Formation energy, density, minimum optical phonon frequency and maximum zone-centre phonon frequency without LO shift for a set of crystals of space group Imm2 that contain selenium

Please find below the formation energy, density, minimum optical phonon frequency and maximum zone-centre phonon frequency without LO shift of 6 crystals of space group Imm2 that contain selenium, which I calculated with SevenNet-l3i5 in SevenNet.

```
crystal,formation energy (eV/atom),density (g/cm³),min. optical phonon at Γ (cm⁻¹),"max. phonon at Γ, no LO shift (cm⁻¹)"
Si2GeSnSe8,-0.10,5.03,-132.4,312
Hg3TeSe2,-0.19,7.47,21.1,158
GeBi2Te2Se2,-0.17,6.76,-102.9,165
Zn5TeSe2S2,-0.68,4.81,42.6,285
Zn4HgTeSe4,-0.55,5.75,28.2,201
Zn3CdHgSe5,-0.58,5.73,27.7,203
```

The highest maximum zone-centre phonon frequency without LO shift belongs to Si2GeSnSe8 (312 cm⁻¹), and the lowest maximum zone-centre phonon frequency without LO shift to Hg3TeSe2 (158 cm⁻¹). There is a general tendency for the density to be lower where the maximum zone-centre phonon frequency without LO shift is higher. This does not hold for Si2GeSnSe8 and Zn5TeSe2S2. The maximum zone-centre phonon frequency without LO shift of Si2GeSnSe8 is higher, at 312 cm⁻¹ against 285 cm⁻¹, but its density is higher, at 5.03 g/cm³ against 4.81 g/cm³. The mean maximum zone-centre phonon frequency without LO shift is 187 cm⁻¹ for the 3 crystals that contain mercury, against 254 cm⁻¹ for the rest.

In the table of phonon frequencies, a negative value should be read as an imaginary frequency. It indicates that the structure is not stable in this form.